# Table of Poisson's ratio, bulk modulus and shear modulus: crystals of space group Imm2

UPET 0.3.1 calculations with PET-OMat-S gave the Poisson's ratio, bulk modulus and shear modulus of the 12 crystals of space group Imm2 set out in the table.

```
crystal        Poisson's ratio  bulk modulus (GPa)  shear modulus (GPa)
NiPdRuSi6                 0.43                 145                22.68
MgCd2Se2S                 0.35                  47                16.28
Cd3TeSeS                  0.34                  43                15.18
Cd5Te4Se                  0.33                  36                13.80
AlGa2In5As2N6             0.30                  99                46.15
HfTiVN3                   0.28                 251               127.20
AlIn2SbP2                 0.28                  54                28.51
Hf2TiNb2C2N3              0.26                 256               144.87
Hf2VCN2                   0.25                 245               148.35
CrOsW2O12                 0.23                 145                97.79
Ta2Mo2Si7Ge               0.19                 182               140.15
B5Sb3As2                  0.17                 106                90.73
```

The highest bulk modulus in the table belongs to Hf2TiNb2C2N3 (256 GPa), and the lowest to Cd5Te4Se (36 GPa). Taken across the table, the crystals with the higher bulk modulus mostly show the higher shear modulus too. It does not hold for NiPdRuSi6 against AlGa2In5As2N6: bulk modulus 145 GPa against 99 GPa, but shear modulus 22.68 GPa against 46.15 GPa, so the shear modulus of NiPdRuSi6 is lower. Of the crystals listed, 3 contain hafnium. Their mean bulk modulus is 251 GPa, whilst the others come to 95 GPa.